This table collects the distance to the site's neighbours and density of states near the Fermi level of 9 point defects in crystals that contain tantalum. Each value was calculated in the unnamed plane-wave code with r2SCAN.

```
crystal	crystal structure	defect	mean distance to neighbours (Å)	DOS within 0.4 eV of the Fermi level (states/eV per atom)
TiTa4Mo5	P4/mmm	Hf-doped, cell of 40 atoms	2.8050	0.93
TaCr2	cubic Laves	Mn-doped, cell of 24 atoms	2.4306	1.02
Ti3Ta3Al2C4	P-3m1	Mo-doped, cell of 48 atoms	2.2216	0.29
Ta2AsP	Imm2	Hf-doped, cell of 36 atoms	2.6124	0.19
Ta4Nb4CN3	P3m1	Sb-doped, cell of 48 atoms	2.7206	0.43
TaCo3	Cu3Au type	Zr-doped, cell of 32 atoms	2.5896	0.87
TiTaSi2	P-6m2	Hf-doped, cell of 36 atoms	2.8432	0.46
Ta4AlC3	P6_3/mmc	12.5% Ti	2.1962	0.24
TaW2Si6	C2/m	V-doped, cell of 45 atoms	2.5947	0.22
```

Here the distance to the site's neighbours varies without clear regard to the density of states near the Fermi level.